The table gives the shortest interatomic distances calculated for 8 crystals of two elements. The calculations were performed with the unnamed plane-wave code at the PBEsol level. The mean atomic mass in the table is not a result of the calculations but follows directly from the chemical formula.

```json
[
  {"crystal": "TaRu (P4/mmm)", "mean atomic mass (u)": 141.01, "shortest distance (Å)": 2.73},
  {"crystal": "LuZn2 (Imma)", "mean atomic mass (u)": 101.91, "shortest distance (Å)": 2.50},
  {"crystal": "HfSi2 (Cmcm)", "mean atomic mass (u)": 78.22, "shortest distance (Å)": 2.41},
  {"crystal": "Rb3P (Fm-3m)", "mean atomic mass (u)": 71.84, "shortest distance (Å)": 3.56},
  {"crystal": "Rh2S3 (tetradymite)", "mean atomic mass (u)": 60.40, "shortest distance (Å)": 2.25},
  {"crystal": "BaF2 (P6_3/mmc)", "mean atomic mass (u)": 58.44, "shortest distance (Å)": 2.52},
  {"crystal": "VN (rock salt)", "mean atomic mass (u)": 32.47, "shortest distance (Å)": 2.04},
  {"crystal": "VN (zinc blende)", "mean atomic mass (u)": 32.47, "shortest distance (Å)": 1.90}
]
```

The shortest interatomic distance ranges from 1.90 Å for VN (zinc blende) to 3.56 Å for Rb3P. In most cases, the shortest interatomic distance is larger where the mean atomic mass is higher.

A deviation is observed for LuZn2 compared with Rb3P. Its mean atomic mass is higher (101.91 u against 71.84 u), but its shortest interatomic distance (2.50 Å) is smaller than that of Rb3P (3.56 Å). Another deviation is observed for HfSi2, whose mean atomic mass is higher than that of BaF2 (78.22 u versus 58.44 u). Nevertheless, the shortest interatomic distance obtained for HfSi2, 2.41 Å, is smaller than the 2.52 Å found for BaF2.